Crystals of space group I-4: calculated band gap, effective electron mass and effective hole mass

For 8 crystals of space group I-4, the band gap, effective electron mass and effective hole mass were calculated with mBJ using VASP 6.6.1, and the results are collected in the table below. Structural relaxation was carried out separately, using HSE06, before the properties were calculated.

| crystal | band gap (eV) | electron mass (mₑ) | hole mass (mₑ) |
|---|---|---|---|
| InB4Sb4P | 1.1 | 0.38 | 0.3 |
| CuAgHgSiTe4 | 0.5 | 0.09 | 0.2 |
| Al2CuAuS4 | 1.9 | 0.27 | 1.9 |
| LiAl2AgTe4 | 2.6 | 0.25 | 0.6 |
| Ga4InSb4P | 0.9 | 0.06 | 0.1 |
| BeCdSi2As4 | 1.7 | 0.29 | 0.3 |
| LiAl2AgSe4 | 3.0 | 0.26 | 1.8 |
| LiAl2AgS4 | 3.8 | 0.34 | 2.0 |

Crystals with a larger band gap generally have a larger effective hole mass as well, although the trend is not without exceptions. For LiAl2AgTe4 and Al2CuAuS4 the pattern is reversed: LiAl2AgTe4 has the larger band gap (2.6 eV vs 1.9 eV) but the smaller effective hole mass (0.6 mₑ vs 1.9 mₑ). Along LiAl2AgS4 3.8 eV, LiAl2AgSe4 3.0 eV, LiAl2AgTe4 2.6 eV, one element moves down its group and the band gap falls at each step. The band gap ranges from 0.5 eV for CuAgHgSiTe4 to 3.8 eV for LiAl2AgS4. For the 3 entries that contain lithium, the mean band gap comes to 3.1 eV. For all other entries it is 1.2 eV.